For each of 11 films with (001) faces, the table gives work function and density of states near the Fermi level. The values come from calculations with PBE, carried out in GPAW. The crystal structures were relaxed beforehand with LDA.

| crystal | crystal structure | film | work function (eV) | DOS within 0.2 eV of the Fermi level (states/eV per atom) |
|---|---|---|---|---|
| Al2CoRu(001) | P2_1 | 9.3 Å | 4.53 | 1.08 |
| Ni2CuAg(001) | – | 8 Å, Ag at the surface | 4.32 | 1.01 |
| TiSi(001) | – | 10 Å, Si at the surface | 4.09 | 0.82 |
| TiB(001) | Pnma | 6.7 Å | 3.67 | 0.77 |
| MnSe(001) | – | 10 Å, Mn at the surface | 3.99 | 0.75 |
| Nb2W3Mo2(001) | C2/m | 14.0 Å | 4.02 | 0.71 |
| Al5Cu(001) | P2/m | 6.7 Å | 4.04 | 0.53 |
| In(001) | fcc | 9.2 Å | 4.02 | 0.42 |
| NbC(001) | rock salt | 8.9 Å | 3.50 | 0.39 |
| CaGe(001) | Cmcm | 15.7 Å | 3.29 | 0.23 |
| CuS(001) | Cmcm | 21.1 Å | 3.04 | 0.22 |

A higher density of states near the Fermi level mostly goes with a larger work function in this set. An exception is TiB(001): its density of states near the Fermi level is higher than that of Al5Cu(001) (0.77 states/eV per atom against 0.53 states/eV per atom), but its work function is smaller (3.67 eV against 4.04 eV). The density of states near the Fermi level is highest for Al2CoRu(001) (1.08 states/eV per atom) and lowest for CuS(001) (0.22 states/eV per atom).